Results for crystals that contain silver: density of states at the Fermi level and volume per atom

For 7 crystals that contain silver, we calculated the density of states at the Fermi level and volume per atom with PBEsol, using GPAW 26.7.0. The results are collected in the table below.

```
crystal,structure,DOS at the Fermi level (states/eV per atom),volume per atom (Å³)
TiAg,P4/nmm,0.59,16.6
Ti3Ag,Cu3Au type,2.21,16.4
SrAg5,P6/mmm,0.42,20.9
GaAg2,P-62m,0.29,16.2
Ag5As,R32,0.26,17.0
LiAg3,P6_3/mmc,0.32,16.0
AgAu7,Pmmm,0.29,17.2
```

The density of states at the Fermi level and the volume per atom vary largely independently of each other across the table. The density of states at the Fermi level is highest for Ti3Ag (2.21 states/eV per atom) and lowest for Ag5As (0.26 states/eV per atom).